The minimum direct gaps of 9 crystals that contain magnesium are given below. These values come from calculations with revTPSS in VASP 6.6.1. The crystal structures were relaxed beforehand with PBE. The calculations do not produce the mean atomic mass. That value is fixed by the composition of each crystal.

| crystal | mean atomic mass (u) | minimum direct gap (eV) |
|---|---|---|
| MgCdW2O8 (P2) | 53 | 3.234 |
| MgO (Pm-3n) | 20 | 3.038 |
| Mg2SeS (P3m1) | 40 | 3.026 |
| MgO2 (R-3m) | 19 | 2.545 |
| MgSnP2 (I-42d) | 51 | 1.376 |
| Mg3Ga2N4 (C2/c) | 30 | 1.332 |
| MgZn2O3 (P3m1) | 34 | 1.145 |
| MgSn2O3 (P3m1) | 52 | 0.522 |
| Mg3In2N4 (C2/c) | 40 | 0.147 |

For MgCdW2O8 the minimum direct gap is 3.234 eV, the largest value in the table. For Mg3In2N4 it is 0.147 eV, the smallest value. Sorting by the mean atomic mass does not put the minimum direct gap in any clear order. The two quantities appear unrelated here. For MgCdW2O8 and MgSn2O3, the mean atomic mass is almost the same, at 53 u and 52 u. The minimum direct gap is clearly different. It is 3.234 eV for MgCdW2O8 and 0.522 eV for MgSn2O3.